### Table of longitudinal speed of sound and shear modulus for crystals that contain nitrogen

For 12 crystals that contain nitrogen, the table gives the longitudinal speed of sound and shear modulus as calculated with PET-OMat-S+D3(BJ) in UPET.

\begin{tabular}{lrr}
\hline
crystal & longitudinal speed of sound (km/s) & shear modulus (GPa) \\
\hline
YGa2InN4 (I-4) & 5.92 & 51 \\
AlGaPN (P3m1) & 6.87 & 54 \\
Sc2AlN3 (R3) & 8.07 & 62 \\
SiGeSnN4 (Pm) & 6.33 & 63 \\
Hf3Si3N8 (R-3m) & 6.46 & 79 \\
Al2GaIn2N5 (Cm) & 7.03 & 88 \\
LiZnN (half-Heusler) & 7.02 & 91 \\
Y6ScGaN8 (C2/m) & 7.18 & 103 \\
YScInN3 (Imm2) & 7.02 & 103 \\
Si5GeN8 (I-4) & 10.63 & 147 \\
AlGaB2N4 (Cm) & 10.34 & 162 \\
Si3Ge3N8 (R-3m) & 10.02 & 208 \\
\hline
\end{tabular}

As a rule, where the shear modulus is higher, the longitudinal speed of sound is higher too. The tendency does not hold for LiZnN and Sc2AlN3. With 91 GPa against 62 GPa, LiZnN has the higher shear modulus, yet its longitudinal speed of sound (7.02 km/s) is lower than that of Sc2AlN3 (8.07 km/s).

Si5GeN8 shows the highest longitudinal speed of sound in the table, at 10.63 km/s, while YGa2InN4 has the lowest, at 5.92 km/s. The 3 crystals that contain germanium have a mean longitudinal speed of sound of 8.99 km/s, the others one of 7.32 km/s.